## Calculated formation energy, Poisson's ratio and shear modulus of crystals that contain copper

For 16 crystals that contain copper, the formation energy, Poisson's ratio and shear modulus listed here were obtained from calculations with MACE-MPA-0, carried out in MACE.

| crystal | structure | formation energy (eV/atom) | Poisson's ratio | shear modulus (GPa) |
|---|---|---|---|---|
| Li4Cu2GeSb | P-4m2 | −0.3787 | 0.224 | 39 |
| Al3CuAg | R3m | −0.0211 | 0.351 | 29 |
| Al5Cu | C2/m | −0.0137 | 0.380 | 22 |
| Al2CuRu | Cmme | −0.5223 | 0.335 | 60 |
| CuCl | zinc blende | −0.4832 | 0.382 | 9 |
| MgCu3O4 | P3m1 | −1.0993 | 0.420 | 22 |
| Al2CoCu3 | P4mm | −0.2180 | 0.344 | 48 |
| Al5Ni2CuPtIr | Cm | −0.6233 | 0.301 | 64 |
| Ba2LaCu2BiO7 | Pmm2 | −2.0462 | 0.290 | 46 |
| Co4CuRu | C2/m | 0.1604 | 0.278 | 100 |
| NiCu2Pt | R3m | −0.0301 | 0.326 | 70 |
| Al8CoCu3 | C222 | −0.2382 | 0.337 | 41 |
| Cu4TeSe5 | I4/m | −0.0181 | 0.341 | 27 |
| CoCu5 | P2/m | 0.0847 | 0.323 | 56 |
| Th2Cu | I4/mcm | −0.1007 | 0.352 | 22 |
| Mn3Cu3Sn2 | Amm2 | 0.0816 | 0.280 | 38 |

The values of formation energy lie between −2.0462 eV/atom, found for Ba2LaCu2BiO7, and 0.1604 eV/atom, found for Co4CuRu. The values of the formation energy and those of the Poisson's ratio vary independently of one another, as far as this table shows. Whether each of these crystals can actually be prepared is not established by such calculations. Some are known only as theoretical structures.